Density of states near the Fermi level, formation energy and volume per atom of crystals that contain zinc

We collect here the density of states near the Fermi level, formation energy and volume per atom of 13 crystals that contain zinc. Each value was computed with PBEsol using VASP.

```
crystal	DOS within 0.2 eV of the Fermi level (states/eV per atom)	formation energy (eV/atom)	volume per atom (Å³)
Mg2ZnPt (P4/mmm)	0.29	-0.47	16.216
LaZn2InAs (P4/nmm)	0.35	-0.46	21.228
ZnCuSe2 (R3m)	0.48	-0.36	21.020
ZnCd2TeSe2 (Immm)	0.25	-0.35	22.476
Li4ZnGaAg2 (R3m)	0.31	-0.26	14.799
Zn2Ni2SbAs (P4mm)	0.41	-0.14	14.608
ZnInNiBi (P3m1)	0.39	-0.06	19.853
ZnCo (CsCl type)	1.45	0.02	11.375
ZnCrSi (C2)	0.85	0.03	12.517
V3Zn (Pmm2)	1.20	0.11	13.158
ZnFeCuMo (P4mm)	0.61	0.15	12.823
Zn2FeW (P4/mmm)	0.48	0.18	13.481
Zn2CrGe2 (Imm2)	0.36	0.23	16.117
```

- In most cases, a higher density of states near the Fermi level goes with a smaller volume per atom.
- A counterexample is found in ZnCuSe2 and Li4ZnGaAg2. With 0.48 states/eV per atom against 0.31 states/eV per atom, ZnCuSe2 has the higher density of states near the Fermi level. With 21.020 Å³ against 14.799 Å³, its volume per atom is still larger than that of Li4ZnGaAg2.
- The comparison of LaZn2InAs with Mg2ZnPt gives a further counterexample. Although LaZn2InAs has a higher density of states near the Fermi level than Mg2ZnPt (0.35 states/eV per atom against 0.29 states/eV per atom), its volume per atom is larger (21.228 Å³ against 16.216 Å³).
- Of the crystals listed, ZnCo has the highest density of states near the Fermi level, at 1.45 states/eV per atom. The lowest density of states near the Fermi level belongs to ZnCd2TeSe2, at 0.25 states/eV per atom.